Lattice parameter a, density and formation energy for a set of crystals of the NiAs type that contain bismuth: calculated values

This section reports calculated lattice parameter a, density and formation energy for 9 crystals of the NiAs type that contain bismuth. All values were obtained with PET-MAD-S 1.6 as implemented in UPET.

<table>
<tr><th>crystal</th><th>a (Å)</th><th>density (g/cm³)</th><th>formation energy (eV/atom)</th></tr>
<tr><td>AgBi</td><td>4.5793</td><td>10.29</td><td>0.144</td></tr>
<tr><td>BiAs</td><td>4.1362</td><td>8.63</td><td>0.114</td></tr>
<tr><td>NaBi</td><td>4.9867</td><td>6.33</td><td>0.046</td></tr>
<tr><td>InBi</td><td>4.4827</td><td>8.59</td><td>0.040</td></tr>
<tr><td>MgBi</td><td>4.5040</td><td>7.01</td><td>-0.172</td></tr>
<tr><td>LiBi</td><td>4.4834</td><td>7.76</td><td>-0.211</td></tr>
<tr><td>PtBi</td><td>4.3893</td><td>14.54</td><td>-0.278</td></tr>
<tr><td>PdBi</td><td>4.2898</td><td>11.57</td><td>-0.303</td></tr>
<tr><td>LaBi</td><td>4.5698</td><td>7.67</td><td>-1.145</td></tr>
</table>

In this table, the lattice parameter a shows no clear dependence on the formation energy. No crystal in the table exceeds the formation energy of AgBi, which is 0.144 eV/atom, and none falls below that of LaBi, which is -1.145 eV/atom.